Table of mean nearest-neighbour distance, density of states near the Fermi level and maximum atomic spin moment for films with (110) faces that contain nickel

For 11 films with (110) faces that contain nickel, the mean nearest-neighbour distance, density of states near the Fermi level and maximum atomic spin moment were computed with PBE, using VASP. The results are given in the table.

```
crystal        crystal structure                     film  mean nearest-neighbour distance (Å)  DOS within 0.2 eV of the Fermi level (states/eV per atom)  max. spin moment of an atom (μB)
NiPdPt2(110)                Pmmm                    6.7 Å                               2.6634                                                        1.8                              0.94
NiPd(110)                 P4/mmm                   11.5 Å                               2.5863                                                        1.7                              0.87
NiAu(110)                 P4/mmm                   10.4 Å                               2.6311                                                        1.4                              0.51
CoNiPt2(110)                Pmmm                    6.5 Å                               2.6033                                                        1.4                              2.05
FeCo2Ni2(110)             I4/mmm                    7.0 Å                               2.4202                                                        1.2                              2.93
FeNi(110)                   P4mm                    3.5 Å                               2.4184                                                        1.2                              2.93
MnFeNi(110)                    –   8 Å, Fe at the surface                               2.4495                                                        1.1                              3.76
FeCoNi2(110)                Pmm2                    6.1 Å                               2.4476                                                        1.1                              2.87
CoNiB(110)                  Fmmm                    7.2 Å                               2.0311                                                        1.0                              1.28
CoNi3B2(110)                Fmm2                    7.3 Å                               2.0310                                                        0.9                              1.12
Mg5Ni2O7(110)                  –  10 Å, Ni at the surface                               2.0568                                                        0.3                              1.50
```

The mean nearest-neighbour distance and the density of states near the Fermi level tend to go together in this table: a larger mean nearest-neighbour distance usually comes with a higher density of states near the Fermi level. Compare MnFeNi(110) with FeCo2Ni2(110). Although MnFeNi(110) has the larger mean nearest-neighbour distance (2.4495 Å versus 2.4202 Å), its density of states near the Fermi level of 1.1 states/eV per atom is lower than the 1.2 states/eV per atom of FeCo2Ni2(110).